### Density, volume per atom and effective hole mass of crystals of four elements

We calculate the density, volume per atom and effective hole mass of 14 crystals of four elements. We use r2SCAN and run the calculations in the unnamed plane-wave code. The table below shows the results. The mean atomic mass is not a calculated result. It follows from the formula alone. Not every crystal here is known to be makeable. These calculations do not settle that, and some crystals exist only on paper.

| crystal | structure | mean atomic mass (u) | density (g/cm³) | volume per atom (Å³) | hole mass (mₑ) |
|---|---|---|---|---|---|
| Cs2LiSbI6 | Fm-3m | 115.6 | 4.4 | 43.30 | 1.0 |
| Mg4Zn2Te3S3 | Cm | 58.9 | 3.7 | 26.51 | 0.4 |
| Al3In2As3P2 | R3m | 59.7 | 4.1 | 24.01 | 0.3 |
| ScAl2Ga3As6 | P31m | 63.1 | 4.4 | 23.80 | 0.3 |
| Ga6Sb2AsP3 | Pm | 69.1 | 4.9 | 23.30 | 0.1 |
| Al2InAsP2 | Imm2 | 50.9 | 3.7 | 22.92 | 0.3 |
| SrLi2SnS4 | I-42m | 43.6 | 3.2 | 22.41 | 0.9 |
| AlGa5As2P4 | Cm | 54.1 | 4.3 | 21.09 | 0.2 |
| SrMnWO6 | P312 | 46.9 | 5.9 | 13.29 | 1.9 |
| CaTi2SnO6 | P4mm | 35.1 | 4.6 | 12.72 | 0.7 |
| AlInCdO4 | R3m | 45.5 | 6.2 | 12.22 | 2.7 |
| MgBiSbO6 | P4_2nm | 50.1 | 7.0 | 11.96 | 1.5 |
| Zn2AlInO5 | P6_3/mmc | 39.2 | 5.7 | 11.35 | 1.3 |
| YSc2Al2N5 | R-3m | 30.3 | 4.7 | 10.76 | 0.5 |

- The volume per atom and the mean atomic mass tend to rise together. A larger volume per atom usually goes with a higher mean atomic mass.
- An exception is Mg4Zn2Te3S3 against Ga6Sb2AsP3: Mg4Zn2Te3S3 has the larger volume per atom of the two (26.51 Å³ against 23.30 Å³), yet its mean atomic mass of 58.9 u is lower than that of Ga6Sb2AsP3 (69.1 u).
- SrLi2SnS4 and MgBiSbO6 also break the trend. SrLi2SnS4 has the larger volume per atom, 22.41 Å³ against 11.96 Å³. Yet its mean atomic mass is lower than that of MgBiSbO6, 43.6 u against 50.1 u.
- The volume per atom of Cs2LiSbI6 is 43.30 Å³. This is the largest value here. The smallest value belongs to YSc2Al2N5, at 10.76 Å³.